The entries of the following table give the density of states near the Fermi level, mean nearest-neighbour distance and layer spacing of 6 sheets that contain rhenium, as computed with rev-vdW-DF2 in VASP.

| crystal | DOS within 0.2 eV of the Fermi level (states/eV per atom) | mean nearest-neighbour distance (Å) | layer spacing (Å) |
|---|---|---|---|
| ReSnS4 | 0.4 | 2.32 | 8.07 |
| ReWMo2S8 | 0.5 | 2.41 | 6.15 |
| ReWMoS6 | 0.5 | 2.40 | 6.13 |
| ReW2S6 | 0.5 | 2.41 | 6.19 |
| ReWO6 | 0.3 | 1.82 | 7.15 |
| ReMo2Se3S3 | 0.6 | 2.44 | 6.33 |

- The density of states near the Fermi level ranges from 0.3 states/eV per atom for ReWO6 to 0.6 states/eV per atom for ReMo2Se3S3.
- In these crystals, a larger mean nearest-neighbour distance generally goes along with a higher density of states near the Fermi level.
- Averaged over the 3 crystals that contain molybdenum, the density of states near the Fermi level is 0.5 states/eV per atom, compared with 0.4 states/eV per atom for the others.